Computed work function, surface energy, density of states near the Fermi level and mean nearest-neighbour distance in films with (100) faces

For this exercise I calculated the work function, surface energy, density of states near the Fermi level and mean nearest-neighbour distance of 16 films with (100) faces with PBEsol, running VASP 6.6.1, and collected the results in the table below.

| crystal | crystal structure | film | work function (eV) | surface energy (J/m²) | DOS within 0.2 eV of the Fermi level (states/eV per atom) | mean nearest-neighbour distance (Å) |
|---|---|---|---|---|---|---|
| Nb2Mo3(100) | C2/m | 19.4 Å | 3.7 | 2.937 | 0.63 | 2.66 |
| FeCo(100) | Cmmm | 8.3 Å | 4.2 | 2.884 | 1.04 | 2.36 |
| TaNbN(100) | P4/nmm | 4.7 Å | 3.9 | 2.724 | 0.79 | 2.06 |
| HfNi4W(100) | C2/m | 3.9 Å | 4.9 | 2.627 | 1.21 | 2.51 |
| CuPt(100) | C2/m | 10.6 Å | 4.9 | 2.170 | 0.86 | 2.55 |
| ZrTiSi2(100) | Pmn2_1 | 9.2 Å | 3.7 | 2.082 | 0.52 | 2.50 |
| Ti4CN(100) | I-4m2 | 4.2 Å | 3.6 | 2.051 | 0.80 | 2.06 |
| SiC(100) | Pmma | 6.0 Å | 4.4 | 1.987 | 0.20 | 1.74 |
| PdPtSi2(100) | Pmn2_1 | 10.6 Å | 4.9 | 1.663 | 0.33 | 2.39 |
| Ti5NbN6(100) | C2/m | 6.4 Å | 3.0 | 1.511 | 0.34 | 2.06 |
| CaNiAgP2(100) | I-4m2 | 6.1 Å | 4.1 | 1.050 | 0.42 | 2.44 |
| La2CuO4(100) | I4/mmm | 4.0 Å | 4.5 | 1.038 | 0.22 | 2.10 |
| Cu2As(100) | P4/nmm | 9.4 Å | 4.9 | 0.977 | 0.31 | 2.41 |
| Al6In(100) | C2/m | 14.2 Å | 4.0 | 0.897 | 0.44 | 2.79 |
| Mg2Hg(100) | Pnma | 12.2 Å | 3.6 | 0.748 | 0.33 | 2.88 |
| InAg2IN2(100) | I-4m2 | 8.5 Å | 5.1 | 0.588 | 0.45 | 2.28 |

As a rule, where the density of states near the Fermi level is higher, the surface energy is higher too. There are exceptions, such as InAg2IN2(100) and SiC(100): InAg2IN2(100) has the higher density of states near the Fermi level (0.45 states/eV per atom against 0.20 states/eV per atom), yet its surface energy is lower (0.588 J/m² against 1.987 J/m²). The highest surface energy in the table belongs to Nb2Mo3(100) (2.937 J/m²), the lowest to InAg2IN2(100) (0.588 J/m²).